## Computed maximum atomic spin moments for a set of crystals with the cubic perovskite structure

This table gives calculated maximum atomic spin moments for 19 crystals with the cubic perovskite structure. The method is PBE, and the program is FLEUR. The crystal structures had been relaxed with PBEsol before these calculations. Mean atomic masses are given by the formula of each crystal and are not results of the calculations.

| crystal | mean atomic mass (u) | max. spin moment of an atom (μB) |
|---|---|---|
| CsMnF3 | 49 | 4.5 |
| RbMnF3 | 39 | 4.3 |
| KMnF3 | 30 | 4.3 |
| KFeF3 | 30 | 3.6 |
| NdIrO3 | 77 | 3.3 |
| NdAlO3 | 44 | 3.0 |
| NdNiO3 | 50 | 3.0 |
| BaFeO3 | 48 | 2.8 |
| FePbO3 | 62 | 2.7 |
| SrFeO3 | 38 | 2.7 |
| KCoF3 | 31 | 2.7 |
| InFeO3 | 44 | 2.4 |
| BiFeO3 | 63 | 2.4 |
| LaFeO3 | 49 | 2.4 |
| BaCrO3 | 47 | 1.8 |
| CsTiF3 | 48 | 1.5 |
| CaFeH3 | 20 | 1.1 |
| RuPbO3 | 71 | 0.9 |
| RuBiO3 | 72 | 0.6 |

No clear connection between the maximum atomic spin moment and the mean atomic mass appears among these crystals.